## Minimum direct gaps in crystals that contain magnesium

I calculated the minimum direct gaps of 10 crystals that contain magnesium with mTASK in VASP 6.6.1, and the table below lists the results. I used structures relaxed with HSE06 as input for these calculations. The column with mean atomic mass is taken from the formula, not from any calculation. Keep in mind that calculations of this kind do not establish that the crystals can be made. Some exist only on paper.

| crystal | structure | mean atomic mass (u) | minimum direct gap (eV) |
|---|---|---|---|
| MgSnBiP | I2_12_12_1 | 96 | 1.1 |
| MgSnSbP | I2_12_12_1 | 74 | 1.7 |
| MgSnAsP | I2_12_12_1 | 62 | 2.4 |
| Mg2SiSnAs4 | I-4 | 62 | 2.5 |
| MgSe | zinc blende | 52 | 5.7 |
| MgGeP2 | I-42d | 40 | 2.7 |
| MgSnO3 | R-3 | 38 | 5.1 |
| MgF2 | rutile | 21 | 11.8 |
| Mg2PN3 | Cmc2_1 | 20 | 6.5 |
| Mg2C3 | Pnnm | 17 | 3.7 |

On the whole, the minimum direct gap is smaller where the mean atomic mass is higher. MgSe does not fit this: its mean atomic mass is higher than that of Mg2C3 (52 u against 17 u), yet its minimum direct gap is larger (5.7 eV against 3.7 eV). In the series MgSnAsP 2.4 eV, MgSnSbP 1.7 eV, MgSnBiP 1.1 eV, where only one element changes down its group, the minimum direct gap decreases every time.